# Density of states near the Fermi level, maximum atomic spin moment, formation energy and Fermi velocity in crystals of three elements

Using CP2K and the PBE method, we computed the density of states near the Fermi level, maximum atomic spin moment, formation energy and Fermi velocity for 9 crystals of three elements, and the table gathers them in one place.

```
crystal	DOS within 0.2 eV of the Fermi level (states/eV per atom)	max. spin moment of an atom (μB)	formation energy (eV/atom)	mean Fermi velocity (×10⁵ m/s)
LiVS2 (P-3m1)	0.9	2.28	-1.13	1.0
TiCrSe2 (P-3m1)	0.6	3.99	-0.77	2.8
VWN2 (P4/mmm)	0.7	1.33	-0.49	4.3
MnPtP (half-Heusler)	0.3	4.16	-0.34	5.3
Mn2PdRh (P4/mmm)	0.5	4.09	-0.29	3.8
Mn2CoPd (P4/mmm)	0.4	3.72	-0.18	4.1
CoNi2Pt (C2/m)	1.3	1.84	-0.05	2.6
AlCo2Ag (P4/mmm)	1.1	1.46	0.10	2.2
CoSnN2 (P3m1)	0.4	2.01	0.51	3.2
```

The density of states near the Fermi level and the maximum atomic spin moment are broadly linked in an inverse way, in that crystals with a higher density of states near the Fermi level mostly show a smaller maximum atomic spin moment. One exception is TiCrSe2. Its density of states near the Fermi level of 0.6 states/eV per atom is higher than the 0.4 states/eV per atom of CoSnN2, but its maximum atomic spin moment, at 3.99 μB, is larger than that of CoSnN2, at 2.01 μB. The 3 crystals that contain manganese have a mean maximum atomic spin moment of 3.99 μB, while the rest average 2.15 μB.